Computed electron affinity, ionisation energy and band gap for films that contain bismuth

For 10 films that contain bismuth, the electron affinity, ionisation energy and band gap given below were calculated with PBE in CP2K. The calculations rest on structures relaxed earlier with PBEsol.

```
crystal,crystal structure,film,electron affinity (eV),ionisation energy (eV),band gap (eV)
Bi2Sb2Te5Se(010),Cm,6.4 Å,4.4,4.577,0.2
AlGa2Bi3(100),I-4m2,9.0 Å,3.9,4.087,0.2
BaLiBi(11-20),P-6m2,9.7 Å,2.6,2.761,0.2
K2ZnCdBi2(11-20),P-6m2,7.2 Å,3.5,3.679,0.2
TaBiTe4(100),Pmn2_1,7.7 Å,4.3,4.783,0.5
B3BiSbAs(11-20),P3m1,3.7 Å,3.8,4.784,1.0
NaBiS2(010),Fdd2,5.8 Å,4.0,5.050,1.0
TiAlBi2O6(11-20),R-3,11.1 Å,3.7,4.763,1.1
Li2NbBiO6(11-20),R-3,5.2 Å,5.5,6.886,1.4
CsBiF6(11-20),R-3,8.0 Å,6.5,9.695,3.2
```

Crystals with a larger band gap tend to have a higher ionisation energy as well. TiAlBi2O6(11-20) is an exception: its band gap is larger than that of B3BiSbAs(11-20) (1.1 eV against 1.0 eV), yet its ionisation energy is lower (4.763 eV against 4.784 eV).